Comparing densities among crystals that contain nitrogen

For 11 crystals that contain nitrogen, we collect here the densities as calculated with PBE+D4 using VASP. The mean atomic mass is included for reference. It follows from the formula and is not an outcome of the calculations.

| crystal | structure | mean atomic mass (u) | density (g/cm³) |
|---|---|---|---|
| TaN | NiAs type | 97.48 | 15.0 |
| TaN | P6/mmm | 97.48 | 14.1 |
| Lu2BiN2 | I4/mmm | 117.39 | 10.5 |
| AlN | wurtzite | 20.49 | 3.3 |
| GaN | wurtzite | 41.87 | 6.1 |
| BN | Fmm2 | 12.41 | 2.3 |
| GaN | rock salt | 41.87 | 7.4 |
| Ba4Sb2N | I4/mmm | 115.26 | 5.3 |
| Ta2N | CdI2 type | 125.30 | 15.5 |
| CaIrN2 | R-3m | 65.08 | 9.4 |
| NaCN | Imm2 | 16.34 | 1.7 |

At one end of the range sits Ta2N, with a density of 15.5 g/cm³. At the other end is NaCN, with 1.7 g/cm³. There is a general trend for the density to be higher where the mean atomic mass is higher. Not every crystal follows this pattern. Compare Ba4Sb2N and CaIrN2, whose mean atomic mass values are 115.26 u and 65.08 u, respectively. Although the mean atomic mass of Ba4Sb2N is higher, its density (5.3 g/cm³) is lower than that of CaIrN2 (9.4 g/cm³). The heavier atoms of Ba4Sb2N would on their own make it denser than CaIrN2. What tips the balance is the space they occupy: 36.45 Å³ per atom for Ba4Sb2N, against 11.49 Å³ for CaIrN2. With density given by mean atomic mass over volume per atom, that difference accounts for the result. Likewise, the mean atomic mass of Lu2BiN2 (117.39 u) is higher than that of TaN (NiAs type) (97.48 u), even though the density of Lu2BiN2 is lower: 10.5 g/cm³ against 15.0 g/cm³. Although the atoms of Lu2BiN2 are heavier than those of TaN (NiAs type), Lu2BiN2 is less dense. Its volume per atom of 18.64 Å³, compared with 10.76 Å³ for TaN (NiAs type), explains this fully, because density is mean atomic mass over volume per atom.